**Films with (001) faces that contain nitrogen: minimum direct gap, ionisation energy and electron affinity**

For 9 films with (001) faces that contain nitrogen I have computed the minimum direct gap, ionisation energy and electron affinity with PBE0@PBE, using GPAW. The results are collected in the table below. The geometries come from an earlier relaxation with PBEsol.

| crystal | crystal structure | film | minimum direct gap (eV) | ionisation energy (eV) | electron affinity (eV) |
|---|---|---|---|---|---|
| Al3In2N5(001) | – | 10 Å, In at the surface | 3.13 | 3.059 | 1.175 |
| Li4HN(001) | – | 10 Å, Li at the surface | 2.77 | 3.603 | 1.039 |
| YN(001) | – | 15 Å, Y at the surface | 1.85 | 4.298 | 2.443 |
| Li3AgHN(001) | – | 10 Å, Ag at the surface | 2.86 | 5.939 | 3.154 |
| AlN(001) | rock salt | 8.1 Å | 5.12 | 6.031 | 0.915 |
| CsReN2F2(001) | C2/c | 12.2 Å | 3.20 | 6.083 | 2.893 |
| AlGaInN3(001) | P2_1 | 9.8 Å | 3.49 | 7.350 | 3.868 |
| NbNO(001) | P2_1/c | 10.2 Å | 3.63 | 7.913 | 4.304 |
| TaNO(001) | P2_1/c | 7.7 Å | 3.85 | 8.033 | 4.196 |

No crystal in the table exceeds AlN(001) in minimum direct gap (5.12 eV), and none falls below YN(001) (1.85 eV). Looking down the table, I see that the crystals with a higher ionisation energy mostly show a larger minimum direct gap too. I note an exception in YN(001) and Al3In2N5(001). Although YN(001) has a higher ionisation energy (4.298 eV) than Al3In2N5(001) (3.059 eV), its minimum direct gap of 1.85 eV is smaller than the 3.13 eV found for Al3In2N5(001). The ionisation energy hardly distinguishes Li3AgHN(001) from AlN(001), being 5.939 eV and 6.031 eV respectively. Their minimum direct gap does: 2.86 eV for Li3AgHN(001), 5.12 eV for AlN(001).